Using Quantum ESPRESSO and PBE, the minimum optical phonon frequency and band gap were calculated for 8 crystals of space group P-3m1, as listed in the table below.

```json
[
  {"crystal": "Li2Mg2Pb2O5", "min. optical phonon at Γ (cm⁻¹)": 34.55, "band gap (eV)": 0.3},
  {"crystal": "Ga3Ag2", "min. optical phonon at Γ (cm⁻¹)": 45.51, "band gap (eV)": 0.0},
  {"crystal": "Li2ZrN2", "min. optical phonon at Γ (cm⁻¹)": 191.07, "band gap (eV)": 1.7},
  {"crystal": "MnCrSe2", "min. optical phonon at Γ (cm⁻¹)": 137.76, "band gap (eV)": 0.0},
  {"crystal": "ScAlCu2O4", "min. optical phonon at Γ (cm⁻¹)": 61.56, "band gap (eV)": 1.8},
  {"crystal": "MgBe2P2", "min. optical phonon at Γ (cm⁻¹)": 160.07, "band gap (eV)": 0.7},
  {"crystal": "HfTi2CN2", "min. optical phonon at Γ (cm⁻¹)": 125.10, "band gap (eV)": 0.0},
  {"crystal": "CaAl2Si2", "min. optical phonon at Γ (cm⁻¹)": 119.41, "band gap (eV)": 0.0}
]
```

No clear link between the minimum optical phonon frequency and the band gap shows up in these results.

The band gaps here come from PBE, which usually gives smaller values than experiment.